A survey of effective electron mass and band gap in crystals that contain gallium

The table below lists the effective electron mass and band gap of 11 crystals that contain gallium, all calculated with PBE in SIESTA 5.4.2. The geometries used here come from an earlier relaxation with PBEsol.

```
crystal,electron mass (mₑ),band gap (eV)
AlGa4Sb5 (R3m),0.02,0.3
Ga4SbAs2P (Pmm2),0.04,0.3
MnGa2O4 (spinel),0.19,0.6
LiGaSeS (Pmn2_1),0.26,0.8
Ga4InAs2P3 (R3m),0.10,0.9
Sc5GaN6 (P-6m2),0.52,1.0
AlGaIn2O6 (P-6m2),0.24,1.9
NaLiGa2Se4 (C222_1),0.26,2.0
LaGa2BiO6 (P-3m1),0.53,2.3
Sc2AlGaO6 (Cm),0.59,2.9
ScAl2GaO6 (R3),0.47,4.7
```

The band gap and the effective electron mass broadly go together: where the band gap is larger, the effective electron mass is usually larger as well. The tendency breaks down for NaLiGa2Se4 and Sc5GaN6: NaLiGa2Se4 has the larger band gap of the two (2.0 eV against 1.0 eV), yet its effective electron mass (0.26 mₑ) is smaller than that of Sc5GaN6 (0.52 mₑ). A useful split is between the 3 crystals that contain scandium and the others. The mean effective electron mass is 0.53 mₑ for the former and 0.21 mₑ for the latter. The effective electron mass is largest for Sc2AlGaO6 (0.59 mₑ) and smallest for AlGa4Sb5 (0.02 mₑ).